Below we give the formation energy, Debye temperature, shear modulus and Poisson's ratio for 8 crystals that contain iridium, as calculated with SevenNet-0 in SevenNet 0.13.0.

| crystal | formation energy (eV/atom) | elastic Debye temperature (K) | shear modulus (GPa) | Poisson's ratio |
|---|---|---|---|---|
| TiAl2Ir (I-4m2) | -0.77 | 185.1 | 14.7 | 0.4582 |
| PtIrWMo (Pmm2) | -0.40 | 268.0 | 70.5 | 0.3929 |
| AlCuIr (P3m1) | -0.29 | 286.3 | 47.6 | 0.3880 |
| V5Ir (Cmmm) | -0.28 | 321.9 | 47.1 | 0.4093 |
| CoIrSi2 (Pmn2_1) | -0.63 | 327.1 | 51.5 | 0.3643 |
| LiCoIrSi (P3m1) | -0.53 | 339.2 | 53.6 | 0.3752 |
| LiCoIrSi (F-43m) | -0.54 | 350.6 | 57.5 | 0.3595 |
| Co3IrSi3Ge (R3) | -0.51 | 377.1 | 60.5 | 0.3512 |

We find no clear trend linking the formation energy to the Poisson's ratio across these crystals. The highest formation energy belongs to V5Ir (-0.28 eV/atom) and the lowest formation energy to TiAl2Ir (-0.77 eV/atom).